Listed are 15 crystals of three elements with their density and mean nearest-neighbour distance, as calculated by TPSS in VASP. The mean atomic mass is not a result of the calculations but follows from the formula.

| crystal | structure | density (g/cm³) | mean nearest-neighbour distance (Å) | mean atomic mass (u) |
|---|---|---|---|---|
| Mg2GeO4 | spinel | 4.3 | 1.8747 | 26 |
| AlIn5N6 | R3 | 6.4 | 2.0554 | 57 |
| CrPbO3 | cubic perovskite | 9.0 | 2.0816 | 61 |
| K2PtC2 | P-3m1 | 4.0 | 2.1277 | 59 |
| Ni4Si3Ge | P2_1/m | 6.7 | 2.2898 | 49 |
| GaInS3 | Cc | 3.6 | 2.3030 | 56 |
| TaCu3S4 | P-43m | 4.9 | 2.3397 | 62 |
| CoPt3Si4 | P2_1/m | 11.1 | 2.3683 | 95 |
| AlB3Sb4 | P-43m | 5.4 | 2.3735 | 68 |
| LiZnP | half-Heusler | 3.7 | 2.4771 | 34 |
| AlNiCu2 | R-3m | 7.3 | 2.5185 | 53 |
| NbFeSb | half-Heusler | 8.7 | 2.5627 | 90 |
| InAlSb2 | P-4m2 | 4.9 | 2.7388 | 96 |
| Hg2SeS | R-3m | 9.4 | 2.8148 | 128 |
| CaCd2Sb2 | P-3m1 | 5.8 | 2.9730 | 102 |

Of the crystals listed, CaCd2Sb2 has the largest mean nearest-neighbour distance, at 2.9730 Å, and Mg2GeO4 the smallest, at 1.8747 Å. Crystals with a higher mean atomic mass tend to have a larger mean nearest-neighbour distance as well, though not without exceptions. An exception is seen for CrPbO3 and LiZnP: CrPbO3 has the higher mean atomic mass of the two (61 u against 34 u), yet its mean nearest-neighbour distance is smaller (2.0816 Å against 2.4771 Å).